Table of density, mean nearest-neighbour distance and band gap for crystals of space group I-4m2 that contain nitrogen

What follows is a table of density, mean nearest-neighbour distance and band gap for 8 crystals of space group I-4m2 that contain nitrogen, computed with VASP at the LAK level.

```
crystal    density (g/cm³)  mean nearest-neighbour distance (Å)  band gap (eV)
In5Sb3N2             5.833                                 2.54           0.00
AlIn2Sb2N            5.272                                 2.51           0.00
Y2ScInN4             5.932                                 2.34           1.43
Lu2ScInN4            8.963                                 2.32           1.30
Al5As2N3             3.704                                 2.06           0.00
Ga4InN5              6.117                                 2.00           1.55
Ga2InB2N5            5.795                                 1.81           2.18
Ga3B2N5              5.411                                 1.78           3.57
```

Taken together, the 3 crystals in the table that contain gallium reach a mean band gap of 2.43 eV, while the others average 0.55 eV. Looking at the mean nearest-neighbour distance and the band gap side by side, one tends to fall as the other rises: a larger mean nearest-neighbour distance mostly comes with a smaller band gap. Set against Al5As2N3, Y2ScInN4 breaks the pattern: with 2.34 Å its mean nearest-neighbour distance is larger than the 2.06 Å of Al5As2N3, but with 1.43 eV its band gap is larger than the 0.00 eV of Al5As2N3.

Not every crystal here is known to be makeable, since calculations of this kind do not settle that question, and some exist only on paper.